### Computed maximum atomic spin moment and density of states near the Fermi level for point defects in crystals that contain nickel

The following table contains calculated maximum atomic spin moment and density of states near the Fermi level for 7 point defects in crystals that contain nickel. The calculations were done with HSE06 in the unnamed plane-wave code. The structures used here are those obtained from an earlier relaxation with PBEsol.

| crystal | crystal structure | defect | max. spin moment of an atom (μB) | DOS within 0.4 eV of the Fermi level (states/eV per atom) |
|---|---|---|---|---|
| Al2NiO4 | spinel | Ag-doped, cell of 28 atoms | 2.035 | 0.090 |
| FeNi3 | Cu3Au type | 25% Mo | 3.551 | 0.202 |
| FeNiPt2 | P4/mmm | 25% Co | 3.709 | 0.255 |
| MnNi3 | Cu3Au type | Co-doped, cell of 32 atoms | 3.835 | 0.312 |
| InNi3 | Cu3Au type | Mn-doped, cell of 32 atoms | 3.946 | 0.326 |
| NbNiGe2 | P4/nmm | Ge vacancy (4-fold site), cell of 31 atoms | 0.575 | 0.348 |
| TaNi5 | F-43m | Fe-doped, cell of 24 atoms | 3.499 | 0.439 |

The lowest density of states near the Fermi level in this set is that of Ag-doped Al2NiO4 (0.090 states/eV per atom), and the highest is that of Fe-doped TaNi5 (0.439 states/eV per atom). Within this set, the density of states near the Fermi level and the maximum atomic spin moment vary without any evident connection.